Here I collect 8 crystals of space group I4/mmm together with their formation energy and Fermi velocity. All values come from my own r2SCAN calculations in the unnamed plane-wave code.

| crystal | formation energy (eV/atom) | mean Fermi velocity (×10⁵ m/s) |
|---|---|---|
| ThCo2 | 0.358 | 3.448 |
| ZnPb3 | 0.156 | 9.839 |
| CaCu2 | 0.039 | 5.801 |
| Mn2Al | 0.000 | 2.259 |
| Au2Pd | −0.092 | 8.788 |
| Al2Mo | −0.109 | 3.231 |
| AlCu3 | −0.197 | 10.023 |
| TiAl2 | −0.286 | 4.824 |

Of the crystals in the table, AlCu3 has the highest Fermi velocity (10.023 ×10⁵ m/s) and Mn2Al the lowest (2.259 ×10⁵ m/s). A plot of formation energy against Fermi velocity for these crystals would show no clear trend. With 9.839 ×10⁵ m/s and 10.023 ×10⁵ m/s, ZnPb3 and AlCu3 are almost equal in Fermi velocity. Their formation energy, however, is 0.156 eV/atom and −0.197 eV/atom.